Gap between filled and empty levels and maximum shift of a host atom for point defects in crystals that contain oxygen

These are my r2SCAN results from the unnamed code for 11 point defects in crystals that contain oxygen, listing the gap between filled and empty levels and maximum shift of a host atom of each.

```
crystal     crystal structure                                               defect  gap between filled and empty levels (eV)  max. shift of a host atom (Å)
Ba3In2SeO5             P4/mmm                    Ba interstitial, cell of 34 atoms                                     0.299                           1.16
MgZnO2                   R-3m                          O vacancy, cell of 51 atoms                                     2.401                           0.20
MgZn4O5                   I-4           O vacancy (next to 4 Zn), cell of 39 atoms                                     2.156                           0.21
YAlO3                    Imma                   Al-on-Y antisite, cell of 40 atoms                                     4.953                           0.54
GaCuO2                   R-3m                         Cu vacancy, cell of 27 atoms                                     0.000                           0.06
Li2TaNbO6                  R3                    Li interstitial, cell of 41 atoms                                     0.000                           0.43
InBO3                    R-3c                         In vacancy, cell of 39 atoms                                     0.000                           0.12
Hf2GeSnO8                Immm  O vacancy (next to 2 Hf and 1 Sn), cell of 35 atoms                                     2.193                           0.54
Mg2ZnO3                 P-3m1  O vacancy (next to 3 Mg and 3 Zn), cell of 23 atoms                                     2.410                           0.14
Mg2ZnCdO4              P4/mmm                  Cd-on-Zn antisite, cell of 32 atoms                                     1.014                           0.12
NaTi2BiO6                  R3           Ti vacancy (6-fold site), cell of 29 atoms                                     0.735                           0.61
```

In this set, the gap between filled and empty levels and the maximum shift of a host atom don't seem to be connected in any obvious way. I get a mean maximum shift of a host atom of 0.17 Å for the 4 crystals that contain magnesium and 0.49 Å for all others.